This table holds the calculated band gaps of 13 crystals of space group C2. The calculations were done in CP2K at the PBEsol level. No calculation is involved in the mean atomic mass. It is fixed by the formula. Measured band gaps are usually larger than those calculated with PBEsol.

```json
[
  {"crystal": "ZrSi3O8", "mean atomic mass (u)": 25.29, "band gap (eV)": 5.2},
  {"crystal": "AlBN2", "mean atomic mass (u)": 16.45, "band gap (eV)": 2.6},
  {"crystal": "Cu5Sn", "mean atomic mass (u)": 72.74, "band gap (eV)": 0.0},
  {"crystal": "TiGe2O6", "mean atomic mass (u)": 32.12, "band gap (eV)": 3.9},
  {"crystal": "Ta4As3P", "mean atomic mass (u)": 122.44, "band gap (eV)": 0.0},
  {"crystal": "TiSi2O6", "mean atomic mass (u)": 22.23, "band gap (eV)": 4.3},
  {"crystal": "In4Cu3AgS8", "mean atomic mass (u)": 63.39, "band gap (eV)": 0.0},
  {"crystal": "HfSi2O6", "mean atomic mass (u)": 36.74, "band gap (eV)": 5.1},
  {"crystal": "Ta4AsP3", "mean atomic mass (u)": 111.46, "band gap (eV)": 0.0},
  {"crystal": "Ta3SiGe5", "mean atomic mass (u)": 103.79, "band gap (eV)": 0.0},
  {"crystal": "La2TaNbO8", "mean atomic mass (u)": 56.64, "band gap (eV)": 3.6},
  {"crystal": "TiSn2O6", "mean atomic mass (u)": 42.36, "band gap (eV)": 2.2},
  {"crystal": "AlGa2In2As5", "mean atomic mass (u)": 77.07, "band gap (eV)": 0.2}
]
```

Each step down the group in TiSi2O6 4.3 eV, TiGe2O6 3.9 eV, TiSn2O6 2.2 eV gives a smaller value of the band gap. Crystals with a higher mean atomic mass mostly have a smaller band gap.

An exception: HfSi2O6 has a mean atomic mass of 36.74 u and AlBN2 one of 16.45 u, so the mean atomic mass of HfSi2O6 is higher. Even so, the band gap of HfSi2O6 (5.1 eV) is larger than that of AlBN2 (2.6 eV). The 6 crystals that contain oxygen have a mean band gap of 4.0 eV, while the others average 0.4 eV.